The table below lists the minimum direct gap and bulk modulus of 8 crystals that contain yttrium. All values were calculated with PBE in Quantum ESPRESSO 7.5.

| crystal | minimum direct gap (eV) | bulk modulus (GPa) |
|---|---|---|
| Y2MgTe4 (P-6m2) | 1.1 | 33 |
| Y2ZnSe4 (spinel) | 0.2 | 55 |
| YP (zinc blende) | 1.6 | 56 |
| YHF2 (P4/mmm) | 4.1 | 56 |
| Y3GaN4 (P-43m) | 0.4 | 117 |
| YInN2 (P4/nmm) | 0.8 | 153 |
| YScIn2N4 (C2/m) | 2.0 | 164 |
| Y2ScInN4 (C2/m) | 1.4 | 165 |

Looking at the bulk modulus, the two ends of the range are Y2ScInN4 with 165 GPa and Y2MgTe4 with 33 GPa. In this table, there is no clear relation between the bulk modulus and the minimum direct gap.